This section looks at 8 crystals of space group P2/m that contain nitrogen. For each of them, the lattice parameter b, density and volume per atom were calculated with r2SCAN, using the unnamed code.

<table>
<tr><th>crystal</th><th>b (Å)</th><th>density (g/cm³)</th><th>volume per atom (Å³)</th></tr>
<tr><td>Ca3Mg3N4</td><td>3.76</td><td>2.612</td><td>15.842</td></tr>
<tr><td>Sc5InN6</td><td>3.20</td><td>5.058</td><td>11.590</td></tr>
<tr><td>ZrTiN2</td><td>3.13</td><td>6.415</td><td>10.815</td></tr>
<tr><td>Sc4Ga3InN8</td><td>3.12</td><td>5.801</td><td>11.017</td></tr>
<tr><td>Hf2TiCrN4</td><td>3.11</td><td>10.192</td><td>10.445</td></tr>
<tr><td>Sc4Al2GaInN8</td><td>3.10</td><td>5.192</td><td>10.603</td></tr>
<tr><td>Sc4Al3InN8</td><td>3.08</td><td>4.824</td><td>10.492</td></tr>
<tr><td>ZrNbMo2N4</td><td>2.92</td><td>8.370</td><td>10.714</td></tr>
</table>

Looking at the lattice parameter b, the two ends of the range are Ca3Mg3N4 with 3.76 Å and ZrNbMo2N4 with 2.92 Å. Crystals with a larger volume per atom mostly have a larger lattice parameter b as well, although this is a tendency and not a strict rule. ZrNbMo2N4 departs from this tendency: its volume per atom is larger than that of Hf2TiCrN4 (10.714 Å³ against 10.445 Å³), yet its lattice parameter b is smaller (2.92 Å against 3.11 Å).